Results for crystals that contain copper: Fermi velocity and density of states near the Fermi level

For 11 crystals that contain copper I computed the Fermi velocity and density of states near the Fermi level with PBEsol+D3(BJ) in GPAW 26.7.0. The table gives the results. The geometries used here had been relaxed with PBE in advance.

```
crystal            mean Fermi velocity (×10⁵ m/s)  DOS within 0.2 eV of the Fermi level (states/eV per atom)
CuO (P4_2/mmc)                               3.03                                                      0.551
MgCuPBr (P4/mmm)                             4.18                                                      0.615
MgCuSbBr (P4/mmm)                            4.42                                                      0.606
MgCuAsBr (P4/mmm)                            4.46                                                      0.601
MgCuBiBr (P4/mmm)                            4.79                                                      0.552
CuS (P4_2/mmc)                               6.30                                                      0.389
Cu2BiSb (P-6m2)                              7.81                                                      0.422
LiCu3 (I4/mmm)                               8.84                                                      0.309
CuAu (WC type)                              12.97                                                      0.266
Zn2CuAu (Heusler)                           13.61                                                      0.245
ZnCu (CsCl type)                            13.72                                                      0.247
```

Crystals with a higher density of states near the Fermi level mostly have a lower Fermi velocity. Compared with CuO, MgCuSbBr has a higher density of states near the Fermi level (0.606 states/eV per atom against 0.551 states/eV per atom) and still a Fermi velocity that is higher (4.42 ×10⁵ m/s against 3.03 ×10⁵ m/s). Taking the 4 crystals that contain bromine separately, I get a mean Fermi velocity of 4.46 ×10⁵ m/s. The other crystals average 9.47 ×10⁵ m/s. I find no consistent direction for the Fermi velocity along MgCuPBr 4.18 ×10⁵ m/s, MgCuAsBr 4.46 ×10⁵ m/s, MgCuSbBr 4.42 ×10⁵ m/s, MgCuBiBr 4.79 ×10⁵ m/s, a series in which one element moves down its group. The highest Fermi velocity I found is that of ZnCu (13.72 ×10⁵ m/s). The lowest Fermi velocity is that of CuO (3.03 ×10⁵ m/s).